## Density, Poisson's ratio and Young's modulus in crystals that contain cobalt

For 21 crystals that contain cobalt, the density, Poisson's ratio and Young's modulus were calculated with MACE-MPA-0 using MACE, and the results are collected in the following table.

| crystal | structure | density (g/cm³) | Poisson's ratio | Young's modulus (GPa) |
|---|---|---|---|---|
| ZnFeCo2 | P4/mmm | 8.3 | 0.2839 | 218.7 |
| Al8Co2NiPt | P422 | 5.6 | 0.3098 | 132.8 |
| TiCo6SiGe5 | P6mm | 7.8 | 0.2935 | 236.0 |
| CoNiSi2Ge2 | R-3m | 6.2 | 0.3488 | 134.4 |
| Co3NiSi2 | Pm | 7.6 | 0.3102 | 255.8 |
| Co8Si7Ge | Cm | 6.5 | 0.2975 | 215.2 |
| Co3Ni2Si10 | I4/mmm | 4.9 | 0.3413 | 181.4 |
| Co2Ir | I4/mmm | 13.9 | 0.2716 | 348.6 |
| CoNiMo6B6 | C2/m | 8.7 | 0.2905 | 455.7 |
| CoPtIr2Si4 | Pm | 11.1 | 0.3046 | 232.8 |
| CoRu2Sn | Heusler | 10.8 | 0.3340 | 198.5 |
| CoNi3SiGe3 | Pm | 7.6 | 0.3038 | 171.5 |
| Nb8FeCoSi2 | P422 | 7.8 | 0.3105 | 227.7 |
| Co3Mo | Cu3Au type | 9.8 | 0.2609 | 309.1 |
| AlCoNO | Pmc2_1 | 4.2 | 0.3432 | 115.0 |
| Al3Co2 | P-3m1 | 4.8 | 0.2598 | 195.8 |
| MnFe2Co | R-3m | 8.4 | 0.3432 | 127.7 |
| TaCo5CuRu | Pmm2 | 10.9 | 0.3080 | 226.2 |
| MnFe4Co3 | Cmmm | 8.1 | 0.2829 | 233.2 |
| CoNiRu2Si8 | C2/m | 5.4 | 0.3748 | 131.8 |
| Al2FeCo4Mo | R-3m | 7.6 | 0.3770 | 169.3 |

The Poisson's ratio and the Young's modulus tend to move in opposite directions: most crystals with a higher Poisson's ratio have a lower Young's modulus. The comparison of Co3NiSi2 with Al3Co2 runs against this pattern. Although Co3NiSi2 has a higher Poisson's ratio (0.3102 versus 0.2598), its Young's modulus of 255.8 GPa is higher than that of Al3Co2 (195.8 GPa). The highest Poisson's ratio in the table belongs to Al2FeCo4Mo (0.3770), while Al3Co2 has the lowest (0.2598). A similar Poisson's ratio does not guarantee a similar Young's modulus. For TiCo6SiGe5 the two values are 0.2935 and 236.0 GPa, and for CoNiMo6B6 they are 0.2905 and 455.7 GPa.